The formation energy, volume per atom and density of crystals of space group C2/m that contain selenium

For 8 crystals of space group C2/m that contain selenium, the formation energy, volume per atom and density were calculated with PBE+D3(BJ), using VASP, and are collected in the table below. The mean atomic mass is not a result of the calculations. It follows directly from the chemical formula.

| crystal | formation energy (eV/atom) | mean atomic mass (u) | volume per atom (Å³) | density (g/cm³) |
|---|---|---|---|---|
| InSb2Se4Br | −0.4627 | 94 | 26.974 | 5.803 |
| Bi4Se3S3 | −0.4294 | 117 | 26.869 | 7.225 |
| ZrHf2Te2Se4 | −1.1581 | 113 | 25.981 | 7.239 |
| SbSeS | −0.2714 | 78 | 24.120 | 5.342 |
| Pt3SnSe8 | −0.3778 | 111 | 21.070 | 8.773 |
| TaNb2Se6 | −0.8265 | 93 | 20.853 | 7.437 |
| VPtSe4 | −0.4353 | 94 | 19.988 | 7.780 |
| WMoSe4 | −0.6179 | 99 | 19.809 | 8.322 |

There is a general trend in the table. When the density is higher, the volume per atom is in most cases smaller. Compare Bi4Se3S3 with SbSeS: the density is higher for Bi4Se3S3 (7.225 g/cm³) than for SbSeS (5.342 g/cm³), while the volume per atom of Bi4Se3S3 (26.869 Å³) is larger than that of SbSeS (24.120 Å³). This is an exception to the tendency. Why is Bi4Se3S3 denser than SbSeS when its volume per atom is larger? Its atoms are heavier on average, 117 u compared with 78 u, and that outweighs the extra volume. Of the crystals in the table, InSb2Se4Br has the largest volume per atom (26.974 Å³) and WMoSe4 has the smallest volume per atom (19.809 Å³).